### Volume per atom and density of crystals that contain nickel

These are calculated values, not measured ones: volume per atom and density for 12 crystals that contain nickel, computed with PBE using the unnamed plane-wave code. The mean atomic mass column needs no calculation, since it is fixed by the formula.

```
crystal     structure  volume per atom (Å³)  mean atomic mass (u)  density (g/cm³)
NiPt4        P6_3/mmc                 14.88                 167.8            18.73
ZnNi           P4/mmm                 12.02                  62.0             8.57
Ni2Cu     cubic Laves                 11.75                  60.3             8.52
Fe4Ni4H        P4/mmm                 10.31                  51.0             8.22
Ni3PtSi4         P4mm                 12.61                  60.4             7.96
AlNi4        P6_3/mmc                 11.51                  52.4             7.55
Ni3O            Im-3m                 11.36                  48.0             7.02
NiO         NiAs type                  9.38                  37.3             6.61
CoNiO2         P4/mmm                  9.43                  37.4             6.58
AlNi           P4/mmm                 12.11                  42.8             5.87
NiSi2           Fm-3m                 13.45                  38.3             4.73
CsNiN           P-6m2                 30.50                  68.5             3.73
```

The volume per atom ranges from 9.38 Å³ for NiO up to 30.50 Å³ for CsNiN. There is a tendency for the mean atomic mass to be higher where the volume per atom is larger. The trend breaks for NiSi2 and Ni2Cu. Although NiSi2 has the larger volume per atom of the two (13.45 Å³ and 11.75 Å³), its mean atomic mass is lower, at 38.3 u against 60.3 u.

Expect slightly low densities here, since PBE usually gives volumes slightly larger than measured.